# Table of longitudinal speed of sound, elastic constant C11 and shear modulus for crystals of space group P4/mmm

This entry covers 9 crystals of space group P4/mmm. Their longitudinal speed of sound, elastic constant C11 and shear modulus come from EAM calculations run in LAMMPS.

<table>
<tr><th>crystal</th><th>longitudinal speed of sound (km/s)</th><th>C11 (GPa)</th><th>shear modulus (GPa)</th></tr>
<tr><td>FeCo2Ni</td><td>5.3</td><td>192.0</td><td>57.1</td></tr>
<tr><td>FeNi6Pd</td><td>5.2</td><td>209.4</td><td>66.2</td></tr>
<tr><td>Fe4CoNi5</td><td>5.1</td><td>267.2</td><td>58.1</td></tr>
<tr><td>Fe2Ni9Pt</td><td>5.1</td><td>228.1</td><td>70.8</td></tr>
<tr><td>FeCo2Pd</td><td>5.0</td><td>200.6</td><td>54.1</td></tr>
<tr><td>FeCu3</td><td>4.7</td><td>223.0</td><td>40.9</td></tr>
<tr><td>FeCo2Pt</td><td>4.4</td><td>213.3</td><td>48.4</td></tr>
<tr><td>Fe2NiPt</td><td>4.2</td><td>184.0</td><td>41.9</td></tr>
<tr><td>NiPt2W</td><td>3.9</td><td>231.9</td><td>45.5</td></tr>
</table>

Fe2Ni9Pt has the highest shear modulus in the table, at 70.8 GPa, and FeCu3 the lowest, at 40.9 GPa. Crystals with a higher longitudinal speed of sound mostly have a higher shear modulus as well. FeCo2Ni and Fe2Ni9Pt go against this: FeCo2Ni has a longitudinal speed of sound of 5.3 km/s and Fe2Ni9Pt one of 5.1 km/s, but the shear modulus is 57.1 GPa for FeCo2Ni and 70.8 GPa for Fe2Ni9Pt, so that of FeCo2Ni is lower. In the series FeCo2Ni 57.1 GPa, FeCo2Pd 54.1 GPa, FeCo2Pt 48.4 GPa, only one element changes, moving down its group, and the shear modulus goes down at every step.